Calculated surface energy and minimum direct gap of films with (11-20) faces

The following table gives the surface energy and minimum direct gap for 10 films with (11-20) faces. Every entry is the result of a PBE calculation performed with VASP 6.6.1.

<table>
<tr><th>crystal</th><th>crystal structure</th><th>film</th><th>surface energy (J/m²)</th><th>minimum direct gap (eV)</th></tr>
<tr><td>CsMgCl3(11-20)</td><td>P6_3/mmc</td><td>7.5 Å</td><td>0.134</td><td>4.74</td></tr>
<tr><td>Al2O3(11-20)</td><td>R-3</td><td>9.7 Å</td><td>1.629</td><td>3.68</td></tr>
<tr><td>MgTiO3(11-20)</td><td>R-3</td><td>10.2 Å</td><td>1.244</td><td>2.87</td></tr>
<tr><td>YAl3N4(11-20)</td><td>P3m1</td><td>6.5 Å</td><td>1.131</td><td>2.17</td></tr>
<tr><td>ZnCd2Te3(11-20)</td><td>P3m1</td><td>6.8 Å</td><td>0.209</td><td>1.52</td></tr>
<tr><td>Al4BiSbAs2(11-20)</td><td>R3m</td><td>8.5 Å</td><td>0.464</td><td>1.10</td></tr>
<tr><td>Al3GaSb2P2(11-20)</td><td>R3m</td><td>10.4 Å</td><td>0.479</td><td>1.00</td></tr>
<tr><td>InAlN2(11-20)</td><td>R3m</td><td>8.3 Å</td><td>1.346</td><td>0.76</td></tr>
<tr><td>Cs2O(11-20)</td><td>R-3m</td><td>12.8 Å</td><td>0.144</td><td>0.60</td></tr>
<tr><td>ZnCdBrN(11-20)</td><td>R3m</td><td>3.5 Å</td><td>0.253</td><td>0.35</td></tr>
</table>

The largest minimum direct gap in the table belongs to CsMgCl3(11-20) and the smallest to ZnCdBrN(11-20). I can see no clear relation between minimum direct gap and surface energy in this table.